Below are the density and c-axis phonon-limited resistivity at 300 K of 10 crystals that contain zirconium. The calculations used PBEsol as implemented in the unnamed code. Mean atomic masses need no calculation of the kind above. They are read off the chemical formula.

```
crystal             density (g/cm³)  c-axis phonon-limited resistivity at 300 K (μΩ cm)  mean atomic mass (u)
ZrTi3N4 (I4/mmm)               6.03                                                  17                  36.4
Zr3C2N (P-3m1)                 6.93                                                  16                  52.0
YZrN2 (R-3m)                   6.73                                                  11                  52.0
ZrNi2Si2 (I4/mmm)              6.56                                                   9                  53.0
ZrHfAlN3 (I4mm)                8.73                                                 145                  56.5
Zr2HfCN2 (I4/mmm)              9.28                                                  14                  66.8
ZrHf2TiN4 (I4/mmm)            10.37                                                  17                  69.0
ZrHfC2 (P-6m2)                 9.80                                                  10                  73.4
ZrTaAlC (P6_3mc)               8.40                                                  18                  77.8
ZrHf2C2N (P3m1)               11.09                                                  14                  81.0
```

ZrHfAlN3 has the highest c-axis phonon-limited resistivity at 300 K in the table, 145 μΩ cm, and ZrNi2Si2 has the lowest c-axis phonon-limited resistivity at 300 K, 9 μΩ cm. Knowing the density of a crystal in this table tells little about its c-axis phonon-limited resistivity at 300 K. Keep in mind that such calculations do not show whether a crystal can be made. Some of the crystals listed exist only on paper.